**Calculated density of states near the Fermi level and formation energy of crystals of space group Pmmm that contain silver**

The density of states near the Fermi level and formation energy of 9 crystals of space group Pmmm that contain silver are shown below. They were computed with GPAW at the PBE level. Unlike the other values, the mean atomic mass follows directly from the formula.

| crystal | mean atomic mass (u) | DOS within 0.2 eV of the Fermi level (states/eV per atom) | formation energy (eV/atom) |
|---|---|---|---|
| Ta2AgAu | 166.69 | 0.77 | 0.1588 |
| Fe2CoAg | 69.62 | 0.72 | 0.2289 |
| CaAlAgAs2 | 64.95 | 0.35 | -0.1375 |
| Al4NiCu2Ag | 50.20 | 0.24 | -0.2328 |
| Fe2Co3Ag3 | 76.51 | 0.81 | 0.3453 |
| Ga2Ni3Ag3 | 79.89 | 0.44 | -0.0333 |
| Ga2Co3Ag3 | 79.98 | 0.79 | 0.1506 |
| AgIrRu2 | 125.56 | 1.18 | 0.3604 |
| Ga2Fe3Ag3 | 78.82 | 0.73 | 0.1445 |

The table shows a tendency. The higher the density of states near the Fermi level, the higher the formation energy, in most cases. Ga2Co3Ag3 and Fe2CoAg are an exception. Ga2Co3Ag3 has the higher density of states near the Fermi level (0.79 states/eV per atom against 0.72 states/eV per atom). Yet its formation energy is lower, at 0.1506 eV/atom against 0.2289 eV/atom. Of the crystals in the table, AgIrRu2 has the highest density of states near the Fermi level, at 1.18 states/eV per atom. Al4NiCu2Ag has the lowest, at 0.24 states/eV per atom.